**Table: band gaps for crystals of space group R32 that contain aluminium**

We ran PBE calculations in GPAW on 10 crystals of space group R32 that contain aluminium and collected their band gaps in the table below. Before these calculations, all structures had been relaxed with PBEsol. The mean atomic mass is not a calculated result. It follows directly from the formula.

```json
[
  {"crystal": "Ti3Al2W3", "mean atomic mass (u)": 94, "band gap (eV)": 0.000},
  {"crystal": "Ti3Ta3Al2", "mean atomic mass (u)": 93, "band gap (eV)": 0.000},
  {"crystal": "Ti3Al2Mo3", "mean atomic mass (u)": 61, "band gap (eV)": 0.000},
  {"crystal": "LuAlO3", "mean atomic mass (u)": 50, "band gap (eV)": 4.319},
  {"crystal": "BaTiAl2O6", "mean atomic mass (u)": 34, "band gap (eV)": 1.586},
  {"crystal": "SrZrAl2O6", "mean atomic mass (u)": 33, "band gap (eV)": 3.580},
  {"crystal": "SrTiAl2O6", "mean atomic mass (u)": 29, "band gap (eV)": 1.927},
  {"crystal": "YScAl2O6", "mean atomic mass (u)": 28, "band gap (eV)": 4.068},
  {"crystal": "ScAlO3", "mean atomic mass (u)": 24, "band gap (eV)": 4.470},
  {"crystal": "AlGaB2O6", "mean atomic mass (u)": 21, "band gap (eV)": 4.633}
]
```

There is a rough trend in the table: a higher mean atomic mass mostly comes with a smaller band gap. An exception to watch for is LuAlO3. Its mean atomic mass of 50 u is above the 29 u of SrTiAl2O6, and still its band gap (4.319 eV) is larger than that of SrTiAl2O6 (1.927 eV). Split the table in two: the 7 crystals that contain oxygen average 3.512 eV in band gap, and the rest average 0.000 eV.